## Point defects in crystals that contain cobalt, density of states near the Fermi level and maximum atomic spin moment

Computed with PBEsol (FLEUR): density of states near the Fermi level and maximum atomic spin moment for 9 point defects in crystals that contain cobalt. Relaxation was done separately, with PBE.

\begin{tabular}{lrrrr}
\hline
crystal & crystal structure & defect & DOS within 0.4 eV of the Fermi level (states/eV per atom) & max. spin moment of an atom (μB) \\
\hline
Ti4Al7Co & Pmmm & 14.3\% Zn & 0.68 & 0.92 \\
Fe7Co & Im-3m & Au-doped, cell of 32 atoms & 0.81 & 2.54 \\
Fe3Co & P4/mmm & 25\% Pd & 0.72 & 2.72 \\
Ti4Co7Ge6 & Im-3m & 14.3\% Au & 0.78 & 0.57 \\
CoPd3 & Cu3Au type & Pd-on-Co antisite, cell of 32 atoms & 1.43 & 2.15 \\
Co2Ni9Pt & P4/mmm & 11.1\% Cu & 1.45 & 1.83 \\
Al3FeCo4 & Im-3m & Pt-doped, cell of 32 atoms & 0.58 & 2.70 \\
TaCo2 & cubic Laves & 25\% Mo & 1.54 & 0.34 \\
MnCo2Ge & Heusler & Ge vacancy, cell of 31 atoms & 0.55 & 2.84 \\
\hline
\end{tabular}

The Ge vacancy in MnCo2Ge tops the table in maximum atomic spin moment with 2.84 μB, while TaCo2 with 25% Mo sits at the bottom with 0.34 μB. A larger maximum atomic spin moment usually goes with a lower density of states near the Fermi level.

Au-doped Fe7Co breaks the pattern relative to Ti4Al7Co with 14.3% Zn, with a larger maximum atomic spin moment (2.54 μB vs 0.92 μB) but a higher density of states near the Fermi level (0.81 states/eV per atom vs 0.68 states/eV per atom). Another exception is the Pd-on-Co antisite in CoPd3 against Ti4Co7Ge6 with 14.3% Au. The maximum atomic spin moment of the Pd-on-Co antisite in CoPd3 is larger, 2.15 μB against 0.57 μB, but its density of states near the Fermi level of 1.43 states/eV per atom is higher than the 0.78 states/eV per atom of Ti4Co7Ge6 with 14.3% Au. For the 3 entries that contain iron, the maximum atomic spin moment averages 2.65 μB. The remaining ones average 1.44 μB.